# Effective electron mass and band gap of crystals of four elements

Here we look at 10 crystals of four elements. Their effective electron mass and band gap were calculated in VASP 6.6.1 with PW91, and the table below shows the results. Before these calculations, all structures were relaxed with a different method, r2SCAN. Only the mean atomic mass stands apart here, as it is obtained from the formula and not from the calculations.

| crystal | structure | mean atomic mass (u) | electron mass (mₑ) | band gap (eV) |
|---|---|---|---|---|
| Al3Ga3Sb4As2 | Cm | 77.2 | 0.10 | 0.4 |
| Sr2NbAlO6 | P4/mmm | 39.1 | 0.41 | 0.5 |
| K2NbBiO6 | Fm-3m | 47.6 | 0.25 | 0.6 |
| Na2NbBiO6 | Fm-3m | 44.4 | 0.26 | 1.0 |
| LaScBr4Cl2 | Pm | 71.8 | 1.89 | 2.4 |
| Zn2SiSnO6 | R3 | 37.4 | 0.27 | 2.5 |
| LaY3Zr4O14 | R-3m | 45.2 | 0.76 | 3.2 |
| SrCaZr2O6 | P4/mmm | 40.6 | 0.51 | 3.3 |
| LaYZr2O7 | Imma | 47.5 | 0.80 | 3.4 |
| La3YZr4O14 | R-3m | 49.8 | 0.88 | 3.7 |

If you plot the band gap against the effective electron mass, most points follow a rising trend, so a larger effective electron mass usually means a larger band gap. Contrary to this tendency, LaScBr4Cl2 has a larger effective electron mass than SrCaZr2O6 (1.89 mₑ against 0.51 mₑ), while its band gap is smaller (2.4 eV against 3.3 eV). The band gap is largest for La3YZr4O14, at 3.7 eV, and smallest for Al3Ga3Sb4As2, at 0.4 eV. A mean band gap of 3.4 eV is found for the 4 crystals that contain zirconium, against 1.2 eV for all the others. Keep in mind that these calculations say nothing about whether every crystal here can be made, and some are known only on paper.